**Calculated lattice parameter a and c-axis product of resistivity and mean free path of crystals of space group I4/mmm**

For 6 crystals of space group I4/mmm I ran LDA calculations in VASP 6.6.1. The table shows the resulting lattice parameter a and c-axis product of resistivity and mean free path. The average atomic mass is fixed by the formula, so it doesn't depend on the calculations.

```
crystal,mean atomic mass (u),a (Å),c-axis product of resistivity and mean free path (×10⁻¹⁶ Ω m²)
In,114.8,3.34,6.8
NbW2,153.5,3.17,10.1
TaW2,182.9,3.17,10.1
HfH2,60.2,3.44,17.6
WSi2,80.0,3.19,39.0
MoSi2,50.7,3.18,41.2
```

In general, the c-axis product of resistivity and mean free path goes down as the mean atomic mass goes up. Where the mean atomic mass is higher, the c-axis product of resistivity and mean free path tends to be smaller. I'd point to TaW2 and In as one exception. The mean atomic mass is 182.9 u for TaW2 and 114.8 u for In, while the c-axis product of resistivity and mean free path is 10.1 ×10⁻¹⁶ Ω m² for TaW2 and 6.8 ×10⁻¹⁶ Ω m² for In, so the c-axis product of resistivity and mean free path of TaW2 is larger despite its higher mean atomic mass. MoSi2 has the largest c-axis product of resistivity and mean free path in the table at 41.2 ×10⁻¹⁶ Ω m², and In has the smallest c-axis product of resistivity and mean free path at 6.8 ×10⁻¹⁶ Ω m².